We report here the transverse speed of sound and formation energy of 9 crystals that contain strontium, as calculated at the SevenNet-l3i5 level in SevenNet 0.13.0.

\begin{tabular}{lrrr}
\hline
crystal & structure & transverse speed of sound (km/s) & formation energy (eV/atom) \\
\hline
BaNa4SrCd2Sb4 & Pm & 1.2 & -0.63 \\
SrZrNi4Si4 & P4mm & 2.6 & -0.67 \\
Sr2NiCuSb2 & P-6m2 & 2.0 & -0.69 \\
SrCaIr2O6 & Amm2 & 2.7 & -1.65 \\
Sr2LiAuO4 & P4/mmm & 2.6 & -1.87 \\
BaSrTiSnO6 & F-43m & 3.9 & -2.65 \\
SrNbO3 & cubic perovskite & 3.5 & -2.76 \\
Sr3ZrTi2O9 & P-3m1 & 4.2 & -3.16 \\
Ba2SrZr3O9 & Pmm2 & 3.7 & -3.22 \\
\hline
\end{tabular}

Broadly speaking, the transverse speed of sound and the formation energy move in opposite directions: where the former is higher, the latter is usually lower. SrZrNi4Si4 and Sr2NiCuSb2 depart from this pattern: with 2.6 km/s against 2.0 km/s, SrZrNi4Si4 has the higher transverse speed of sound, yet its formation energy of −0.67 eV/atom is higher than the −0.69 eV/atom found for Sr2NiCuSb2.

The 6 crystals that contain oxygen have a mean formation energy of −2.55 eV/atom, compared with −0.66 eV/atom for the remainder. BaNa4SrCd2Sb4 shows the highest formation energy (−0.63 eV/atom) and Ba2SrZr3O9 the lowest (−3.22 eV/atom).